# Crystals of space group Fd-3m that contain silicon: lattice parameter a, formation energy and net spin moment per atom

We calculated lattice parameter a, formation energy and net spin moment per atom for 12 crystals of space group Fd-3m that contain silicon. The method was PBE. The program was VASP. The results are listed below. Unlike the other columns, the mean atomic mass needs no calculation. It is fixed by the formula.

\begin{tabular}{lrrrr}
\hline
crystal & a (Å) & mean atomic mass (u) & formation energy (eV/atom) & net moment per atom (μB) \\
\hline
Nb3Ni2Si & 11.22 & 70.70 & -0.40 & 0.000 \\
Nb3Co2Si & 11.19 & 70.78 & -0.38 & 0.009 \\
In3Co2Si & 11.59 & 81.74 & 0.03 & 0.000 \\
Mg2Mn6Pt4Si & 12.25 & 91.28 & -0.14 & 0.000 \\
V6Ni7Si2 & 11.34 & 51.51 & -0.16 & 0.093 \\
Mn3Ni2Si & 10.67 & 51.71 & -0.18 & 1.851 \\
V3Fe2Si & 10.57 & 48.77 & -0.31 & 0.078 \\
Cr2Al3Si & 11.11 & 35.50 & -0.13 & 0.557 \\
Al3Fe2Si & 10.75 & 36.79 & -0.40 & 0.000 \\
Mg3Cr2Si & 11.79 & 34.17 & 0.09 & 0.781 \\
Ta3Ni2Si & 11.18 & 114.72 & -0.41 & 0.000 \\
Li3Mn2Si & 11.45 & 26.46 & 0.00 & 1.013 \\
\hline
\end{tabular}

- Compare V6Ni7Si2 with Mn3Ni2Si. Their mean atomic masses nearly match, at 51.51 u and 51.71 u. Their net spin moments per atom do not, at 0.093 μB and 1.851 μB.
- A higher mean atomic mass tends to go with a smaller net spin moment per atom.
- Nb3Co2Si and Al3Fe2Si run against this tendency. The mean atomic mass of Nb3Co2Si is higher, at 70.78 u against 36.79 u. Yet its net spin moment per atom is larger, at 0.009 μB against 0.000 μB.
- For the 3 crystals that contain manganese, the net spin moment per atom averages 0.955 μB. For all others it averages 0.169 μB.